The minimum direct gap and electron affinity of 6 films with (110) faces that contain carbon were determined by HSE06 calculations in VASP and are presented below. The geometries used here were obtained from an earlier relaxation with PBE.

| crystal | crystal structure | film | minimum direct gap (eV) | electron affinity (eV) |
|---|---|---|---|---|
| HfC(110) | zinc blende | 7.1 Å | 1.007 | 2.76 |
| SiC(110) | zinc blende | 18.6 Å, H-capped | 2.552 | 3.17 |
| TiC(110) | zinc blende | 11.7 Å | 0.932 | 3.09 |
| MgCO3(110) | Pnma | 9.4 Å | 5.869 | 2.09 |
| C(110) | diamond | 3.8 Å, H-capped | 3.585 | 0.98 |
| SiCO4(110) | C222_1 | 4.5 Å | 8.464 | 1.65 |

Crystals with a larger electron affinity tend to have a smaller minimum direct gap. A counterexample is given by SiC(110) and HfC(110). With an electron affinity of 3.17 eV, SiC(110) exceeds HfC(110) (2.76 eV) in this respect, but its minimum direct gap, 2.552 eV, is larger than the 1.007 eV found for HfC(110). Of all entries, SiC(110) shows the largest electron affinity, 3.17 eV, whereas the electron affinity of C(110), 0.98 eV, is the smallest.